Calculated formation energy and volume per atom for crystals that contain selenium

Here are 17 crystals that contain selenium. The columns show formation energy and volume per atom. These are calculated values. The method is SevenNet-l3i5, and the program is SevenNet 0.13.0.

```
crystal                formation energy (eV/atom)  volume per atom (Å³)
Cd5Te4Se (I-4m2)                          -0.4990                35.021
GePb3Te2SeS (Pmm2)                        -0.3745                30.279
CaZr2SnSe6 (P4/mmm)                       -0.9327                28.965
Zn3Te2Se (Cmc2_1)                         -0.5390                27.551
Cd3SeS2 (P3m1)                            -0.6350                27.414
MgCdSeS (P3m1)                            -0.9581                26.479
ZnSe (zinc blende)                        -0.7177                23.640
Cd6TeSe2S3 (P4/mmm)                       -0.4302                23.319
Cd4SeS3 (C2/m)                            -0.4990                21.603
NaCrSe2 (R-3m)                            -0.8272                21.146
PdSe2 (Pa-3)                              -0.2492                20.523
ZnBeSe2 (I-42d)                           -0.7603                20.421
TiZnSeC (R3m)                              0.0192                19.078
Sr4Cu4Se2SOF4 (I4mm)                      -2.0515                17.197
Sc4Se2SO3 (C2)                            -2.3984                17.024
ReMoSe2C2 (P2/m)                           0.5407                15.628
MnCoSe (half-Heusler)                     -0.1049                14.857
```

The top value of the formation energy belongs to ReMoSe2C2: 0.5407 eV/atom. The bottom value belongs to Sc4Se2SO3: -2.3984 eV/atom. The formation energy and the volume per atom show no clear relation in this table. Split the table into two groups. The 7 crystals that contain sulfur have a mean formation energy of -1.0495 eV/atom. The rest average -0.4070 eV/atom.